The table below lists the maximum shift of a host atom and outward shift of the neighbours of 17 point defects in crystals that contain gallium, as calculated with SevenNet-0 in SevenNet.

| crystal | crystal structure | defect | max. shift of a host atom (Å) | mean outward shift of neighbours (Å) |
|---|---|---|---|---|
| GaIn2SbAs2 | P3m1 | As-on-Ga antisite, cell of 24 atoms | 0.066 | 0.0 |
| GaInAs2 | R3m | As-on-In antisite, cell of 28 atoms | 0.110 | -0.1 |
| Al2GaInN4 | Pm | In-on-Ga antisite, cell of 32 atoms | 0.147 | 0.1 |
| GaIn4As5 | R3m | Ga-on-In antisite (site 1 of 4), cell of 30 atoms | 0.150 | -0.1 |
| Ga2Te5 | I4/m | Ga vacancy, cell of 27 atoms | 0.190 | 0.2 |
| AlGaIn4N6 | P3m1 | Ga-on-In antisite (site 4 of 4), cell of 36 atoms | 0.192 | -0.2 |
| ZnGaTlO4 | R3m | Tl-on-Ga antisite, cell of 28 atoms | 0.203 | 0.2 |
| VGaC2 | R3m | C vacancy (next to 1 Ga and 3 V), cell of 27 atoms | 0.208 | -0.1 |
| Al3GaB2As6 | Cm | B vacancy (site 2 of 2), cell of 35 atoms | 0.210 | 0.1 |
| Ga2SbP | P3m1 | Sb-on-P antisite, cell of 36 atoms | 0.215 | 0.2 |
| BaGa6Ag | P4/mmm | Ag vacancy, cell of 31 atoms | 0.239 | -0.2 |
| GaAlAs2 | P3m1 | Al vacancy (site 2 of 3), cell of 35 atoms | 0.266 | -0.3 |
| Al6GaAs6P | Cm | Al vacancy (site 2 of 6), cell of 27 atoms | 0.287 | -0.3 |
| AlGa5As6 | P3m1 | Ga vacancy (site 2 of 5), cell of 35 atoms | 0.328 | -0.3 |
| Ga2AsP | R3m | Ga vacancy (next to 1 As and 3 P), cell of 27 atoms | 0.410 | -0.2 |
| Al5Ga2As5P2 | R3m | As vacancy (site 1 of 5), cell of 41 atoms | 0.595 | -0.4 |
| GaIn2Sb3 | P3m1 | Sb vacancy (next to 4 In), cell of 23 atoms | 0.676 | -0.5 |

At 0.676 Å, the maximum shift of a host atom of the Sb vacancy in GaIn2Sb3 is the largest in this set. That of the As-on-Ga antisite in GaIn2SbAs2, at 0.066 Å, is the smallest. In general, crystals with a larger maximum shift of a host atom have a smaller outward shift of the neighbours, although the relation is not strict. This does not hold for the Sb-on-P antisite in Ga2SbP and the As-on-In antisite in GaInAs2. The maximum shift of a host atom is 0.215 Å for the Sb-on-P antisite in Ga2SbP and 0.110 Å for the As-on-In antisite in GaInAs2, whereas the outward shift of the neighbours is 0.2 Å for the Sb-on-P antisite in Ga2SbP and -0.1 Å for the As-on-In antisite in GaInAs2, so that the outward shift of the neighbours of the Sb-on-P antisite in Ga2SbP is larger. The maximum shift of a host atom is nearly the same for the Ga vacancy in Ga2Te5 and the Ga-on-In antisite in AlGaIn4N6 (0.190 Å and 0.192 Å), but their outward shifts of the neighbours differ clearly, at 0.2 Å and -0.2 Å. For the 4 crystals in the table that contain phosphorus, the mean maximum shift of a host atom amounts to 0.377 Å. The remaining crystals average 0.230 Å.